## Crystals of space group R-3m compared by density, formation energy and volume per atom

For 9 crystals of space group R-3m, the density, formation energy and volume per atom were computed at the r2SCAN level with GPAW 26.7.0. The table gives the results.

| crystal | density (g/cm³) | formation energy (eV/atom) | volume per atom (Å³) |
|---|---|---|---|
| K4ZnP2 | 1.99 | -0.534 | 33.8 |
| NaAsF4 | 3.83 | -2.270 | 12.6 |
| Cs2O | 4.54 | -1.109 | 34.3 |
| Ge2SeS | 5.14 | -0.153 | 20.7 |
| Sn2SeS | 5.62 | -0.404 | 25.8 |
| TiAl3Co3Mo | 6.17 | -0.213 | 13.5 |
| NiIrSi4 | 7.06 | -0.429 | 14.2 |
| LiBi | 7.41 | -0.355 | 24.2 |
| Bi2Te3 | 7.95 | 0.042 | 33.5 |

In most pairs of crystals, the one with the higher formation energy also has the higher density. An exception appears between Ge2SeS (formation energy -0.153 eV/atom, density 5.14 g/cm³) and NiIrSi4 (formation energy -0.429 eV/atom, density 7.06 g/cm³). The formation energy is higher for Ge2SeS, but its density is lower. The density is highest for Bi2Te3 at 7.95 g/cm³ and lowest for K4ZnP2 at 1.99 g/cm³.